The values in the following table are the maximum atomic spin moment and maximum gap near the Fermi level of 11 point defects in crystals that contain oxygen. I obtained them from PBE+U calculations carried out in VASP 6.6.1. The structures used here had been relaxed beforehand with PBEsol, not with the method of the calculations themselves.

| crystal | crystal structure | defect | max. spin moment of an atom (μB) | max. gap near the Fermi level (eV) |
|---|---|---|---|---|
| TiSi2O6 | C2 | Nb-doped, cell of 36 atoms | 0.68 | 4.299 |
| ScGa2InO6 | R3 | 12.5% Zn | 0.10 | 2.808 |
| NaCrO2 | R-3m | S-doped, cell of 28 atoms | 3.03 | 2.744 |
| CrBO3 | R-3c | Sn-doped, cell of 40 atoms | 3.19 | 2.327 |
| MgZnSn2O6 | R3 | Zn-on-Sn antisite (site 2 of 2), cell of 40 atoms | 0.19 | 2.058 |
| TiNi4GeO8 | F-43m | 12.5% N | 1.79 | 2.039 |
| GaInO3 | R3 | 25% Zn | 0.13 | 1.867 |
| ScFeBi2O6 | R3 | Fe-on-Bi antisite (site 2 of 2), cell of 30 atoms | 4.27 | 1.684 |
| SrTiO3 | cubic perovskite | H interstitial, cell of 41 atoms | 0.32 | 1.044 |
| NbVO5 | Cc | 10% N | 0.51 | 0.713 |
| MgGeO3 | Cm | 16.7% Cu | 0.71 | 0.414 |

The largest maximum atomic spin moment in the table belongs to the Fe-on-Bi antisite in ScFeBi2O6 (4.27 μB), the smallest to ScGa2InO6 with 12.5% Zn (0.10 μB). Between maximum gap near the Fermi level and maximum atomic spin moment there is no evident link in these data.